Here we look at 20 point defects in crystals that contain aluminium. Their maximum shift of a host atom and defect formation energy, given in the table, come from calculations with SevenNet-0 carried out in SevenNet.

```
crystal,crystal structure,defect,max. shift of a host atom (Å),defect formation energy (eV)
YAlO3,Imma,"O vacancy (5-fold site), cell of 39 atoms",0.08,8.12
Sc2AlInO6,R3,"In vacancy, cell of 39 atoms",0.29,7.15
Al2SiO5,Pnnm,"O vacancy (site 1 of 4), cell of 31 atoms",0.30,6.35
ZnAl2Se4,I-4,"Al vacancy (site 1 of 2), cell of 34 atoms",0.34,4.38
ScAlCdO4,R3m,"Cd vacancy, cell of 27 atoms",0.16,4.10
AlF3,Cmcm,"Al vacancy (site 2 of 2), cell of 23 atoms",0.31,3.44
InAlN2,P3m1,"N vacancy (next to 3 Al and 1 In), +1.5% biaxial strain in the (0001) plane, cell of 35 atoms",0.34,3.36
Al4AsP3,Amm2,"Al-on-As antisite, −1% biaxial strain in the (001) plane, cell of 32 atoms",0.11,2.48
SrAlGa,P-6m2,"Sr vacancy, cell of 23 atoms",0.14,2.33
Al3Ga4InSb6As2,Pm,"Sb vacancy (site 6 of 6), cell of 31 atoms",0.77,2.22
AlIn2As3,I-4m2,"In interstitial, cell of 31 atoms",2.57,2.11
Al3GaB2As6,Cm,"As vacancy (site 2 of 6), cell of 35 atoms",0.54,2.05
Ga3AlAs4,Amm2,"Ga interstitial, cell of 33 atoms",0.13,1.99
Al2O3,C2/m,"Li interstitial, cell of 31 atoms",0.23,1.79
NaAlSi,P4/nmm,"Na-on-Al antisite, cell of 24 atoms",0.22,1.29
AlIn2Sb3,P3m1,"In vacancy (site 1 of 4), cell of 35 atoms",0.36,1.16
Al3GaIn2N6,P3m1,"N vacancy (site 6 of 6), cell of 35 atoms",0.17,1.02
Zr2Al3In3,P-4m2,"Al vacancy (next to 4 Al, 4 In and 4 Zr), cell of 31 atoms",0.20,0.92
Al3Ga2Sb5,R3m,"Sb-on-Ga antisite (site 1 of 2), cell of 30 atoms",0.26,0.90
AlPtMo6,Pm-3,"Pt-on-Al antisite, cell of 32 atoms",0.02,0.34
```

Sorting the crystals by defect formation energy leaves the maximum shift of a host atom scattered, so within this table the two are not clearly related.

Each defect is neutral, and its energy is calculated for atoms exchanged with the pure elements.